Ionisation energy and minimum direct gap across films that contain silicon

The table below lists 12 films that contain silicon with their ionisation energy and minimum direct gap, all of them calculated with HSE06@PBE in GPAW. The starting point is a set of structures relaxed with PBEsol, a different method from the one behind these results.

```
crystal,crystal structure,film,ionisation energy (eV),minimum direct gap (eV)
BaTlSiH(11-20),P3m1,4.5 Å,3.735,0.87
Si3GeC2(100),C2,5.0 Å,4.451,0.82
Si2Ge3Sn(010),Imm2,"6.1 Å, H-capped",4.577,1.69
Si5Ge(11-20),P3m1,"7.7 Å, H-capped",5.082,1.85
Zn5Si5Se2C5S3(11-20),–,"8 Å, Se at the surface",5.275,1.70
SiGe(11-20),P3m1,"3.9 Å, H-capped",5.402,2.83
SiC(10-10),wurtzite,"10.7 Å, H-capped",5.549,4.05
MgSiAs2(110),I-42d,12.6 Å,5.662,1.64
Si5S2O8(10-10),–,"7 Å, S at the surface",7.408,2.63
Y2Si2O7(110),C2/m,10.7 Å,7.650,5.94
LaNbSi2O8(100),I-4m2,6.9 Å,8.358,4.69
SiO2(0001),P3_121,10.9 Å,9.725,5.72
```

The ionisation energy and the minimum direct gap go the same way on the whole, in that the higher the one, the larger the other, as a rule rather than without fail. An exception is MgSiAs2(110): its ionisation energy is higher than that of Si5Ge(11-20) (5.662 eV against 5.082 eV), yet its minimum direct gap is smaller (1.64 eV against 1.85 eV).